The surface energy and ionisation energy of films with (100) faces

We calculated the surface energy and ionisation energy of 12 films with (100) faces. The method was PBEsol, and the program was VASP. The results fill the table below.

```json
[
  {"crystal": "SiGeO4(100)", "crystal structure": "Pmn2_1", "film": "5.6 Å", "surface energy (J/m²)": 1.23, "ionisation energy (eV)": 8.070},
  {"crystal": "MgGeO3(100)", "crystal structure": "C2/m", "film": "18.5 Å", "surface energy (J/m²)": 0.36, "ionisation energy (eV)": 7.918},
  {"crystal": "BAsO4(100)", "crystal structure": "I-4", "film": "4.5 Å", "surface energy (J/m²)": 1.37, "ionisation energy (eV)": 6.464},
  {"crystal": "TiCdCu2S4(100)", "crystal structure": "I-42m", "film": "5.4 Å", "surface energy (J/m²)": 0.73, "ionisation energy (eV)": 5.996},
  {"crystal": "AlInAg2Se4(100)", "crystal structure": "I-4", "film": "15.0 Å", "surface energy (J/m²)": 0.59, "ionisation energy (eV)": 5.767},
  {"crystal": "Li3PS4(100)", "crystal structure": "I-42m", "film": "11.1 Å", "surface energy (J/m²)": 0.49, "ionisation energy (eV)": 5.715},
  {"crystal": "LaScO3(100)", "crystal structure": "Pnma", "film": "11.5 Å", "surface energy (J/m²)": 1.15, "ionisation energy (eV)": 5.637},
  {"crystal": "MgZnCdO3(100)", "crystal structure": "Imm2", "film": "5.0 Å", "surface energy (J/m²)": 1.11, "ionisation energy (eV)": 5.439},
  {"crystal": "InAlN2(100)", "crystal structure": "Pmn2_1", "film": "4.9 Å", "surface energy (J/m²)": 1.78, "ionisation energy (eV)": 5.227},
  {"crystal": "AlGa2Bi3(100)", "crystal structure": "I-4m2", "film": "9.0 Å", "surface energy (J/m²)": 0.42, "ionisation energy (eV)": 4.158},
  {"crystal": "NaZnAs(100)", "crystal structure": "P4/nmm", "film": "10.3 Å", "surface energy (J/m²)": 0.55, "ionisation energy (eV)": 3.700},
  {"crystal": "KMgBi(100)", "crystal structure": "P4/nmm", "film": "12.2 Å", "surface energy (J/m²)": 0.44, "ionisation energy (eV)": 3.593}
]
```

At the top for surface energy stands InAlN2(100), with 1.78 J/m². At the bottom stands MgGeO3(100), with 0.36 J/m². The surface energy and the ionisation energy show no clear link in this table.